## Crystals that contain arsenic: calculated volume per atom, minimum optical phonon frequency and band gap

This table covers 16 crystals that contain arsenic. The columns give volume per atom, minimum optical phonon frequency and band gap, calculated with r2SCAN using the unnamed code.

| crystal | volume per atom (Å³) | min. optical phonon at Γ (cm⁻¹) | band gap (eV) |
|---|---|---|---|
| Al4SbAs3 (Amm2) | 24.46 | 61.98 | 1.18 |
| HfTiAsC (P4/mmm) | 15.36 | -175.17 | 0.00 |
| GaBAs2 (R3m) | 18.12 | 90.61 | 0.62 |
| Mg2As2O7 (C2/m) | 11.81 | -82.72 | 4.31 |
| Al6SbAs4P (P3m1) | 23.49 | 41.99 | 0.91 |
| Nb6As5P (P-62m) | 17.34 | 139.31 | 0.00 |
| AlGa2InAs4 (P3m1) | 24.16 | 43.09 | 0.71 |
| InFeAsN (P3m1) | 16.01 | 27.78 | 0.00 |
| Al2In4As5P (P3m1) | 26.08 | 31.70 | 0.82 |
| Ga3InAs2N2 (P3m1) | 17.75 | 34.76 | 0.00 |
| Ga5SbAsP3 (R3m) | 22.36 | 42.75 | 0.17 |
| Ga4SbAs2P (P3m1) | 23.57 | 43.49 | 0.00 |
| KAsO2 (R-3m) | 14.27 | -268.71 | 0.64 |
| CaSiAs2 (I-42d) | 24.14 | 50.78 | 1.25 |
| Nb2AsP (P-6m2) | 16.79 | 206.04 | 0.00 |
| SrBiAsO6 (P312) | 14.23 | 110.61 | 2.21 |

The volume per atom and the band gap show no clear relation in this table. The mean band gap is 2.39 eV among the 3 crystals that contain oxygen. It is 0.44 eV among the others.

The table lists imaginary phonon frequencies as negative numbers. Any such value means this form of the structure is not stable.